**Crystals of space group Pc and their maximum zone-centre phonon frequency without LO shift, shear modulus, lattice parameter b and bulk modulus**

The maximum zone-centre phonon frequency without LO shift, shear modulus, lattice parameter b and bulk modulus of 7 crystals of space group Pc were calculated with PBEsol in VASP, and the results are collected in the following table.

| crystal | max. phonon at Γ, no LO shift (cm⁻¹) | shear modulus (GPa) | b (Å) | bulk modulus (GPa) |
|---|---|---|---|---|
| HfWN2O2 | 841.69 | 118.0 | 5.03 | 238.48 |
| ScTaO4 | 791.89 | 98.2 | 5.07 | 181.40 |
| ZrGeO4 | 767.02 | 86.8 | 4.93 | 206.26 |
| Ru2SnSeS2 | 454.41 | 80.0 | 6.02 | 138.01 |
| Zn2GeSnN4 | 710.33 | 79.4 | 6.58 | 160.71 |
| LuTaO4 | 813.95 | 69.9 | 5.08 | 160.98 |
| Ag4TeSe | 162.86 | 14.8 | 4.34 | 72.14 |

HfWN2O2 and Ag4TeSe mark the two ends of the maximum zone-centre phonon frequency without LO shift range, at 841.69 cm⁻¹ and 162.86 cm⁻¹ respectively. Maximum zone-centre phonon frequency without LO shift and bulk modulus are positively correlated in this set: crystals whose maximum zone-centre phonon frequency without LO shift is higher mostly have a higher bulk modulus. This does not apply to every pair. LuTaO4 has a higher maximum zone-centre phonon frequency without LO shift than ZrGeO4 (813.95 cm⁻¹ and 767.02 cm⁻¹) and nevertheless a lower bulk modulus (160.98 GPa and 206.26 GPa).

Calculations of this kind do not show whether all of these crystals can be made, and some of them exist only on paper.